## Calculated formation energy and maximum zone-centre phonon frequency without LO shift of crystals that contain lead

Listed below are 9 crystals that contain lead together with their formation energy and maximum zone-centre phonon frequency without LO shift. These values were obtained from calculations with MACE-MPA-0 performed in MACE.

```json
[
  {"crystal": "SnPbTe2 (R-3m)", "formation energy (eV/atom)": -0.368, "max. phonon at Γ, no LO shift (cm⁻¹)": 106},
  {"crystal": "BaMnPbBi (Imm2)", "formation energy (eV/atom)": -0.201, "max. phonon at Γ, no LO shift (cm⁻¹)": 139},
  {"crystal": "SnPbTeS (R3m)", "formation energy (eV/atom)": -0.407, "max. phonon at Γ, no LO shift (cm⁻¹)": 158},
  {"crystal": "SnPb2Te4 (Ama2)", "formation energy (eV/atom)": -0.273, "max. phonon at Γ, no LO shift (cm⁻¹)": 164},
  {"crystal": "BaCa2PbSe (P4/mmm)", "formation energy (eV/atom)": -0.898, "max. phonon at Γ, no LO shift (cm⁻¹)": 214},
  {"crystal": "Sc2CoPb (P4/mmm)", "formation energy (eV/atom)": -0.339, "max. phonon at Γ, no LO shift (cm⁻¹)": 223},
  {"crystal": "ZrNbPb2O6 (P4/mmm)", "formation energy (eV/atom)": -2.308, "max. phonon at Γ, no LO shift (cm⁻¹)": 615},
  {"crystal": "Sc2NbPbO6 (R32)", "formation energy (eV/atom)": -2.640, "max. phonon at Γ, no LO shift (cm⁻¹)": 691},
  {"crystal": "ZrHfSnPbO6 (F-43m)", "formation energy (eV/atom)": -2.565, "max. phonon at Γ, no LO shift (cm⁻¹)": 811}
]
```

Crystals with a higher formation energy generally had a lower maximum zone-centre phonon frequency without LO shift. This did not hold for SnPb2Te4 and SnPbTe2. The formation energy of SnPb2Te4, −0.273 eV/atom, exceeded that of SnPbTe2, −0.368 eV/atom, but the maximum zone-centre phonon frequency without LO shift of SnPb2Te4 was higher, at 164 cm⁻¹ against 106 cm⁻¹. The formation energy was highest for BaMnPbBi, at −0.201 eV/atom, and lowest for Sc2NbPbO6, at −2.640 eV/atom. For the rest of the table the mean formation energy was −0.414 eV/atom, whereas for the 3 crystals that contain oxygen it was −2.504 eV/atom.